### Change in volume per atom and distance to the site's neighbours, point defects in crystals that contain sulfur

12 point defects in crystals that contain sulfur. Columns: change in volume per atom and distance to the site's neighbours. Values calculated with LDA, run in CP2K 2026.2.

```
crystal,crystal structure,defect,change in volume (%),mean distance to neighbours (Å)
GaIn3Se2S2,P3m1,"As-doped, cell of 32 atoms",-0.764,2.583
Mo4Se3S5,P3m1,20% As,-0.473,2.575
CdAg2SnSe2S2,Fmm2,12.5% Zn,-0.212,2.392
NiS,NiAs type,"5.56% P, −1.5% biaxial strain in the (0001) plane",-0.120,2.242
Al2CdS4,spinel,"Si-doped, cell of 28 atoms",-0.043,2.414
MgCdS2,R-3m,"In-doped, cell of 28 atoms",0.583,2.669
TeS3,Im-3m,"I-doped, cell of 32 atoms",0.847,2.821
SnSeS,P3m1,"Bi-doped, −1.2% biaxial strain in the (0001) plane, cell of 27 atoms",0.880,2.969
ZrSnS4,P2/m,"P-doped, cell of 24 atoms",1.130,2.452
ZnHg3Se2S2,Pmm2,"Br-doped, cell of 32 atoms",1.665,2.837
Sn3SeS5,P3m1,20% Cl,2.938,2.802
CdHgTeS,R3m,"I-doped, cell of 28 atoms",3.748,3.088
```

The largest distance to the site's neighbours belongs to I-doped CdHgTeS (3.088 Å) and the smallest to NiS with 5.56% P (2.242 Å). Crystals with a larger distance to the site's neighbours mostly have a larger change in volume per atom as well.

Counterexample: distance to the site's neighbours of As-doped GaIn3Se2S2 is larger than that of NiS with 5.56% P (2.583 Å, 2.242 Å), yet the change in volume per atom of As-doped GaIn3Se2S2 is smaller (-0.764 %, -0.120 %). One more deviation concerns In-doped MgCdS2 and P-doped ZrSnS4. Of the two, In-doped MgCdS2 has the larger distance to the site's neighbours, 2.669 Å to 2.452 Å. Its change in volume per atom (0.583 %) is nevertheless smaller than that of P-doped ZrSnS4 (1.130 %). Similar distance to the site's neighbours, different change in volume per atom: I-doped TeS3 (2.821 Å, 0.847 %) and Sn3SeS5 with 20% Cl (2.802 Å, 2.938 %).